Crystals of space group C2/c: density and volume per atom

Below are 7 crystals of space group C2/c with their density and volume per atom, calculated with PBE using VASP 6.6.1. Unlike the other columns, the mean atomic mass needs no calculation. The formula gives it.

| crystal | mean atomic mass (u) | density (g/cm³) | volume per atom (Å³) |
|---|---|---|---|
| Re | 186 | 19.36 | 15.97 |
| Cu | 64 | 8.55 | 12.34 |
| Sn | 119 | 6.84 | 28.81 |
| TeO | 72 | 6.70 | 17.79 |
| SbO2 | 51 | 6.35 | 13.41 |
| Y | 89 | 4.56 | 32.38 |
| LiF | 13 | 2.63 | 8.20 |

Of all entries, Y has the largest volume per atom (32.38 Å³) and LiF the smallest volume per atom (8.20 Å³). As a rule, a higher mean atomic mass comes with a larger volume per atom here, with some exceptions. The tendency does not hold for Re and Y. With 186 u, Re has a higher mean atomic mass than Y (89 u), while its volume per atom, 15.97 Å³, is smaller than that of Y (32.38 Å³).

Measured volumes are usually a bit smaller than those from PBE, so its densities run slightly low.